## Calculated maximum atomic spin moment and maximum gap near the Fermi level for point defects in crystals that contain lithium

Here are 8 point defects in crystals that contain lithium with their maximum atomic spin moment and maximum gap near the Fermi level. These values come from HSE06 calculations run in VASP. Before these calculations, the structures had been relaxed with a different method, PBEsol.

| crystal | crystal structure | defect | max. spin moment of an atom (μB) | max. gap near the Fermi level (eV) |
|---|---|---|---|---|
| Li3Sb | Fm-3m | Sb vacancy, cell of 63 atoms | 0.02 | 1.2 |
| LiH2N | I-4 | N vacancy, cell of 31 atoms | 0.07 | 3.5 |
| Li2TaNbO6 | R3 | Li vacancy (site 2 of 2), cell of 39 atoms | 0.16 | 4.2 |
| NaLi2H3 | P-3m1 | Ca-doped, cell of 54 atoms | 0.19 | 4.3 |
| Li2BeSiO4 | C222_1 | 12.5% F | 0.28 | 3.1 |
| Li3BS3 | Pnma | Ge-doped, cell of 28 atoms | 0.28 | 1.6 |
| Li3N | P6/mmm | Li vacancy (6-fold site), cell of 31 atoms | 0.38 | 1.4 |
| Li2AlFeO4 | Pmn2_1 | S-doped, cell of 32 atoms | 4.15 | 3.4 |

Of all the entries, the Sb vacancy in Li3Sb has the smallest maximum gap near the Fermi level (1.2 eV), while Ca-doped NaLi2H3 has the largest (4.3 eV). Maximum atomic spin moment and maximum gap near the Fermi level don't seem to be connected in any obvious way here.